## Crystals that contain molybdenum, calculated density and volume per atom

Calculated density and volume per atom of 11 crystals that contain molybdenum (PET-MAD-S 1.6, UPET). The mean atomic mass column comes from the formula alone. The calculations leave open whether every crystal here can be made. Some exist only on paper.

```
crystal	density (g/cm³)	volume per atom (Å³)	mean atomic mass (u)
VMoSi2 (Pmmm)	6.3	13.38	51
ReMoO6 (P4/nmm)	5.9	13.41	47
NbMoCN (Pmm2)	8.3	10.77	54
MoSiGe (Cmcm)	7.7	14.12	66
Ta2WMoCN (P2/m)	14.3	12.90	111
WMoSi4 (P4/mmm)	8.2	13.30	65
Hf2Nb2Mo2C5 (Cm)	9.8	12.26	72
Ti3MoSi4 (Pmmm)	5.1	14.44	44
TiMoSi3Ge (C2)	6.0	13.92	50
MoSiC2 (P3m1)	5.4	11.47	37
NbMo5 (P4/mmm)	9.8	16.11	95
```

Ta2WMoCN has the highest density (14.3 g/cm³), Ti3MoSi4 the lowest density (5.1 g/cm³). A higher mean atomic mass tends to go with a higher density, with some exceptions. The trend does not hold for MoSiGe and NbMoCN. MoSiGe has the higher mean atomic mass, 66 u against 54 u, but its density is lower, 7.7 g/cm³ against 8.3 g/cm³. MoSiGe has heavier atoms yet is less dense than NbMoCN, because they take up more room: 14.12 Å³ per atom against 10.77 Å³. The mean density is 6.5 g/cm³ among the 6 crystals that contain silicon and 9.6 g/cm³ among the others.